Calculations with PBEsol in GPAW supplied the effective electron mass and density for the 16 crystals of space group P3m1 listed here.

| crystal | electron mass (mₑ) | density (g/cm³) |
|---|---|---|
| Mg2Cd4Te3Se3 | 0.091 | 5.08 |
| YGaN2 | 0.139 | 5.26 |
| InAlN2 | 0.143 | 5.46 |
| MgZn2O3 | 0.214 | 4.75 |
| CaZn3O4 | 0.215 | 4.78 |
| Si11Ge | 0.267 | 2.60 |
| Cd4Pb2Se3S3 | 0.284 | 5.67 |
| CdPbTe2 | 0.304 | 6.09 |
| B3AsP2 | 0.307 | 3.83 |
| CdPbSe2 | 0.337 | 6.08 |
| ZnPbSe2 | 0.348 | 6.17 |
| CdSnTeS | 0.384 | 5.04 |
| HfTiSi2C4 | 0.554 | 5.57 |
| Y2CdSe4 | 0.771 | 4.42 |
| Ca2PH | 1.140 | 1.95 |
| Sr2PH | 1.418 | 3.01 |

- Of all the entries, Sr2PH shows the largest effective electron mass and Mg2Cd4Te3Se3 the smallest: 1.418 mₑ against 0.091 mₑ.
- In this table, the effective electron mass and the density show no clear relation to each other.
- CdPbTe2 and B3AsP2 have nearly the same effective electron mass, 0.304 mₑ and 0.307 mₑ, but clearly different densities: 6.09 g/cm³ and 3.83 g/cm³.